**Table of change in volume per atom, maximum atomic spin moment and density of states near the Fermi level for point defects in crystals that contain molybdenum**

The following table gives change in volume per atom, maximum atomic spin moment and density of states near the Fermi level for 11 point defects in crystals that contain molybdenum. Each value is a calculated one. The method is PBE, and the program is the unnamed code.

| crystal | crystal structure | defect | change in volume (%) | max. spin moment of an atom (μB) | DOS within 0.4 eV of the Fermi level (states/eV per atom) |
|---|---|---|---|---|---|
| Al10WMo | P312 | Fe-doped, cell of 48 atoms | -0.5 | 2.29 | 0.26 |
| Cr3MoO8 | Pm | 12.5% N | 0.7 | 2.02 | 0.34 |
| NiMoP2 | P6_3/mmc | Mn-doped, cell of 32 atoms | -0.6 | 1.85 | 0.38 |
| CrMo7N8 | Cm | O-doped, cell of 32 atoms | 0.5 | 0.61 | 0.42 |
| VMoN2 | P6_3/mmc | Co-doped, cell of 32 atoms | 0.3 | 1.80 | 0.42 |
| Ti3Al2Mo3C4 | P3m1 | Fe-doped, cell of 48 atoms | -0.5 | 1.43 | 0.44 |
| TaCrMoC3 | P3m1 | 25% V, +1% biaxial strain in the (0001) plane | -0.4 | 1.57 | 0.52 |
| FeMoAs2 | Pmn2_1 | 12.5% W | 0.1 | 1.95 | 0.69 |
| FeMoSbP | Pm | 25% W | -0.1 | 1.06 | 0.77 |
| Al2Fe3Mo3C2 | P-4m2 | 16.7% Cr | -2.2 | 1.67 | 0.85 |
| Co3Mo | P6_3/mmc | Cu-doped, cell of 24 atoms | 0.5 | 0.46 | 0.97 |

The maximum atomic spin moment tends to fall as the density of states near the Fermi level rises. When the density of states near the Fermi level is higher, the maximum atomic spin moment is mostly smaller. An exception is Al2Fe3Mo3C2 with 16.7% Cr. Its density of states near the Fermi level of 0.85 states/eV per atom is higher than the 0.42 states/eV per atom of O-doped CrMo7N8. Its maximum atomic spin moment of 1.67 μB is larger than the 0.61 μB of O-doped CrMo7N8.

FeMoAs2 with 12.5% W and Co-doped VMoN2 are another exception. FeMoAs2 with 12.5% W has the higher density of states near the Fermi level, with 0.69 states/eV per atom against 0.42 states/eV per atom. Yet its maximum atomic spin moment is larger than that of Co-doped VMoN2, with 1.95 μB against 1.80 μB. Fe-doped Al10WMo has the largest maximum atomic spin moment in the table, 2.29 μB. Cu-doped Co3Mo has the smallest, 0.46 μB.